# Computed values of Poisson's ratio and longitudinal speed of sound for crystals of space group Imma

The 11 crystals of space group Imma in the table below are compared by their Poisson's ratio and longitudinal speed of sound, which were computed with MACE at the MACE-MPA-0 level. The column for mean atomic mass follows from the formula alone and is therefore not a calculated result.

\begin{tabular}{lrrr}
\hline
crystal & Poisson's ratio & mean atomic mass (u) & longitudinal speed of sound (km/s) \\
\hline
ZnAlInO4 & 0.30 & 39 & 6.8 \\
La2ZrHfO7 & 0.28 & 60 & 6.4 \\
HfInCuO4 & 0.30 & 60 & 5.1 \\
HfSnS4 & 0.26 & 71 & 3.9 \\
ScInFeS4 & 0.35 & 49 & 5.4 \\
MnFe2Co & 0.28 & 56 & 5.8 \\
Cd2SnO4 & 0.35 & 58 & 5.1 \\
AlCuW & 0.31 & 91 & 5.5 \\
AlCoGe & 0.37 & 53 & 5.5 \\
Sr2ZrHfP4 & 0.24 & 71 & 5.3 \\
CuAgO4 & 0.40 & 39 & 3.1 \\
\hline
\end{tabular}

In this table, the longitudinal speed of sound and the Poisson's ratio do not seem to be related in any clear way. The two ends of the range of longitudinal speed of sound are ZnAlInO4, with the highest longitudinal speed of sound of 6.8 km/s, and CuAgO4, with the lowest longitudinal speed of sound of 3.1 km/s. The mean longitudinal speed of sound of the other crystals is 5.5 km/s, while the 3 that contain copper reach a mean of 4.6 km/s.